This table contains calculated net spin moment per atom, minimum optical phonon frequency and maximum zone-centre phonon frequency without LO shift for 8 crystals of space group P4/mmm. Method: PBEsol. Program: VASP 6.6.1.

| crystal | net moment per atom (μB) | min. optical phonon at Γ (cm⁻¹) | max. phonon at Γ, no LO shift (cm⁻¹) |
|---|---|---|---|
| Mn2ZnNi | 1.79 | 170 | 251.3 |
| Co2IrRu | 0.42 | 150 | 230.2 |
| CdCoO2 | 0.75 | -165 | 453.8 |
| MnFeNi2 | 1.31 | 210 | 310.8 |
| FePdPt2 | 1.08 | 105 | 220.0 |
| Fe2CoRh | 2.12 | 161 | 265.6 |
| TaRuPb2O6 | 0.10 | -72 | 760.0 |
| FeCo2Pt3 | 1.26 | 69 | 262.8 |

Where the net spin moment per atom is larger, the minimum optical phonon frequency is mostly higher as well. An exception is Fe2CoRh: its net spin moment per atom is larger than that of MnFeNi2 (2.12 μB against 1.31 μB), but its minimum optical phonon frequency is lower (161 cm⁻¹ against 210 cm⁻¹). TaRuPb2O6 has the smallest net spin moment per atom in the table, at 0.10 μB. The largest net spin moment per atom, 2.12 μB, is found for Fe2CoRh. The 4 crystals that contain iron have a mean net spin moment per atom of 1.44 μB, the remaining ones a mean of 0.77 μB. Phonon frequencies below zero in this table are imaginary frequencies written as negative numbers. A structure with such frequencies is not stable in this form.